## Point defects in crystals that contain chlorine: calculated maximum shift of a host atom and maximum gap near the Fermi level

Using VASP with PBE, I obtained maximum shift of a host atom and maximum gap near the Fermi level for 9 point defects in crystals that contain chlorine. These are listed in the table.

```
crystal    crystal structure                                                                  defect  max. shift of a host atom (Å)  max. gap near the Fermi level (eV)
LiPdClO6                P312                                       Pd interstitial, cell of 28 atoms                           0.52                                 0.2
LuBi2ClO4             P4/mmm                                     Bi-on-Lu antisite, cell of 32 atoms                           0.11                                 1.3
AgCl                    Immm     Cl vacancy, +3% biaxial strain in the (110) plane, cell of 31 atoms                           0.77                                 1.4
KAuCl4                P2_1/c                                       Au interstitial, cell of 25 atoms                           0.40                                 2.0
PbClF                 P4/nmm                                             F vacancy, cell of 23 atoms                           0.17                                 2.5
Na6CdCl8               Fm-3m                                       Na interstitial, cell of 31 atoms                           0.27                                 3.2
RbClO3                   R3m                                             O vacancy, cell of 34 atoms                           0.23                                 3.4
Na4BrCl3                Immm  Br vacancy, −0.75% biaxial strain in the (100) plane, cell of 31 atoms                           0.08                                 3.5
K3BrCl2                P-3m1                                     Cl-on-Br antisite, cell of 36 atoms                           0.08                                 4.5
```

I find the largest maximum gap near the Fermi level for the Cl-on-Br antisite in K3BrCl2 (4.5 eV) and the smallest for the Pd interstitial in LiPdClO6 (0.2 eV). Sorting by maximum gap near the Fermi level shows a tendency: the crystals with a larger maximum gap near the Fermi level mostly have a smaller maximum shift of a host atom.

The Na interstitial in Na6CdCl8 and the Bi-on-Lu antisite in LuBi2ClO4 are an exception. The Na interstitial in Na6CdCl8 has the larger maximum gap near the Fermi level (3.2 eV against 1.3 eV). Yet its maximum shift of a host atom is larger, at 0.27 Å against 0.11 Å. For the 3 crystals that contain oxygen, the maximum gap near the Fermi level averages 1.6 eV. For all other crystals in the table it averages 2.9 eV.